**Calculated density of states near the Fermi level and density for crystals that contain molybdenum**

In the following table, 9 crystals that contain molybdenum are compared by their density of states near the Fermi level and density. These values come from calculations with LDA in GPAW 26.7.0.

```
crystal      structure  DOS within 0.2 eV of the Fermi level (states/eV per atom)  density (g/cm³)
W2Mo            I4/mmm                                                      0.512             16.8
AgIrWMo           Pmm2                                                      0.677             16.3
WMo             P4/nmm                                                      0.538             15.3
AlMo6Ge           Pm-3                                                      0.499              9.7
MoAs         NiAs type                                                      0.502              9.1
NbMoN2           P-6m2                                                      0.384              9.1
MoSiGe              Cm                                                      0.124              7.9
Mo3Ge2Sn2C3       P3m1                                                      0.504              7.1
MoB3              R-3m                                                      0.112              6.0
```

- There is a general tendency for the density of states near the Fermi level and the density to rise together, so a higher density of states near the Fermi level usually comes with a higher density.
- Mo3Ge2Sn2C3 departs from this tendency: its density of states near the Fermi level is higher than that of NbMoN2 (0.504 states/eV per atom against 0.384 states/eV per atom), yet its density is lower (7.1 g/cm³ against 9.1 g/cm³).
- W2Mo and MoAs are almost equal in density of states near the Fermi level, at 0.512 states/eV per atom and 0.502 states/eV per atom, yet they differ clearly in density, which is 16.8 g/cm³ for W2Mo and 9.1 g/cm³ for MoAs.
- Of the crystals in the table, AgIrWMo has the highest density of states near the Fermi level, at 0.677 states/eV per atom, and MoB3 has the lowest density of states near the Fermi level, at 0.112 states/eV per atom.